Calculations with PET-OMat-S, run in UPET 0.3.1, provide the mean nearest-neighbour distance and formation energy of the 17 crystals of space group P-3m1 that contain tantalum listed below. The mean atomic mass is obtained from the formula, not from the computational results.

| crystal | mean nearest-neighbour distance (Å) | mean atomic mass (u) | formation energy (eV/atom) |
|---|---|---|---|
| TaV | 2.69 | 115.95 | 0.3219 |
| TaRu3N4 | 2.09 | 67.52 | 0.2474 |
| Hf2Ta | 3.02 | 179.31 | 0.1537 |
| TiTa | 2.89 | 114.41 | 0.1445 |
| TaAl5Si2C4 | 2.18 | 35.01 | 0.0360 |
| Ta2Nb3Mo | 2.82 | 122.76 | −0.0246 |
| TaNb2Ru9 | 2.76 | 106.37 | −0.1277 |
| Ta4V6SiGe | 2.60 | 94.18 | −0.2929 |
| TaRuN2 | 2.17 | 77.51 | −0.3083 |
| Ta2CrC3 | 2.17 | 74.99 | −0.3502 |
| Ta2Nb4C3 | 2.20 | 85.51 | −0.5506 |
| HfTaAlC | 2.38 | 99.61 | −0.6329 |
| TiTaAlC | 2.33 | 66.95 | −0.6531 |
| ZrTaC2 | 2.28 | 74.05 | −0.7914 |
| Ta2N3 | 1.86 | 80.78 | −0.8211 |
| Ti5TaSi2C4 | 2.22 | 43.71 | −0.8474 |
| TiTaN2 | 2.18 | 64.21 | −1.2448 |

A larger mean nearest-neighbour distance is usually accompanied by a higher mean atomic mass in this table. Not every pair follows the trend. Ti5TaSi2C4, whose mean nearest-neighbour distance is larger than that of Ta2N3 (2.22 Å versus 1.86 Å), has a mean atomic mass of 43.71 u, which is lower than the 80.78 u found for Ta2N3. The extremes of the mean nearest-neighbour distance in this set are Hf2Ta, at 3.02 Å, and Ta2N3, at 1.86 Å, the former being the largest and the latter the smallest.